Below are 11 crystals of space group P3m1. The Poisson's ratio and formation energy in the table come from WC calculations run in SIESTA.

| crystal | Poisson's ratio | formation energy (eV/atom) |
|---|---|---|
| Ga2SbAs | 0.263 | -0.19 |
| GaAlSb2 | 0.267 | -0.12 |
| Al2SbAs | 0.274 | -0.27 |
| AlGaBi2 | 0.286 | 0.09 |
| GeSn | 0.286 | 0.08 |
| CuAsS2 | 0.338 | -0.22 |
| Zn3CdSeS3 | 0.349 | -0.70 |
| Mg2HgTe2Se | 0.366 | -0.70 |
| MgHgTe2 | 0.367 | -0.48 |
| MgHgSe2 | 0.385 | -0.77 |
| CdHgSeS | 0.401 | -0.42 |

The extremes of the Poisson's ratio are CdHgSeS at 0.401 and Ga2SbAs at 0.263. The formation energy and the Poisson's ratio tend to move in opposite directions in this table.

The trend breaks for AlGaBi2 and Ga2SbAs. Although AlGaBi2 has the higher formation energy of the two (0.09 eV/atom and -0.19 eV/atom), its Poisson's ratio is higher, at 0.286 against 0.263. For the 4 crystals that contain mercury, the mean Poisson's ratio comes to 0.380, compared with 0.295 for all other entries.